The following table summarizes calculated Fermi velocity and density of states near the Fermi level for 11 crystals that contain tungsten. The calculations employed PBE as implemented in Elk. The crystal structures entering these calculations had been optimized with r2SCAN.

| crystal | mean Fermi velocity (×10⁵ m/s) | DOS within 0.2 eV of the Fermi level (states/eV per atom) |
|---|---|---|
| WB (Cmcm) | 6.62 | 0.40 |
| AgW (Cmmm) | 5.71 | 0.68 |
| W2SiC (R-3m) | 5.01 | 0.56 |
| TaWSi2 (R-3m) | 4.61 | 0.74 |
| TiAl2W (Pmmm) | 4.18 | 0.52 |
| TaPtIrW (Pmm2) | 4.17 | 0.67 |
| PtW (Pmma) | 3.99 | 0.65 |
| WN (wurtzite) | 3.98 | 0.68 |
| WAs (wurtzite) | 3.65 | 0.91 |
| ZrWC2 (Pmm2) | 2.91 | 0.76 |
| TaWN2 (P3m1) | 2.75 | 0.76 |

Crystals with a higher density of states near the Fermi level tend to have a lower Fermi velocity. A counterexample is given by AgW and TiAl2W. With a density of states near the Fermi level of 0.68 states/eV per atom, AgW exceeds TiAl2W (0.52 states/eV per atom) in this respect, but its Fermi velocity, 5.71 ×10⁵ m/s, is higher than the 4.18 ×10⁵ m/s found for TiAl2W. The highest Fermi velocity in the table, 6.62 ×10⁵ m/s, belongs to WB, and the lowest, 2.75 ×10⁵ m/s, to TaWN2.